Calculated maximum atomic spin moment, maximum gap near the Fermi level and maximum shift of a host atom for point defects in crystals that contain potassium

Below are 7 point defects in crystals that contain potassium. Their maximum atomic spin moment, maximum gap near the Fermi level and maximum shift of a host atom come from r2SCAN calculations carried out in VASP.

| crystal | crystal structure | defect | max. spin moment of an atom (μB) | max. gap near the Fermi level (eV) | max. shift of a host atom (Å) |
|---|---|---|---|---|---|
| KCSN | Pbcm | K vacancy, cell of 31 atoms | 0.07 | 4.344 | 0.276 |
| KNa4Cl5 | R-3m | Cl vacancy (site 1 of 3), cell of 29 atoms | 0.02 | 4.141 | 0.020 |
| K3TaO8 | I-42m | K vacancy (4-fold site), cell of 23 atoms | 0.11 | 3.814 | 0.103 |
| K4ICl3 | Pm-3m | K vacancy (next to 4 Cl and 2 I), cell of 31 atoms | 0.29 | 3.591 | 1.632 |
| K2Te | antifluorite | K vacancy, cell of 23 atoms | 0.12 | 2.527 | 0.124 |
| K2MoO4 | spinel | Mo vacancy, cell of 27 atoms | 1.27 | 2.386 | 0.478 |
| K4ZnP2 | R-3m | Zn-on-P antisite, cell of 28 atoms | 0.07 | 0.517 | 0.246 |

- Of all entries, the K vacancy in K4ICl3 has the largest maximum shift of a host atom (1.632 Å) and the Cl vacancy in KNa4Cl5 has the smallest (0.020 Å).
- Crystals with a larger maximum atomic spin moment mostly have a larger maximum shift of a host atom as well.
- The tendency does not hold for the K vacancy in K2Te and the K vacancy in KCSN. Although the K vacancy in K2Te has the larger maximum atomic spin moment, 0.12 μB compared with 0.07 μB, its maximum shift of a host atom of 0.124 Å is smaller than the 0.276 Å of the K vacancy in KCSN.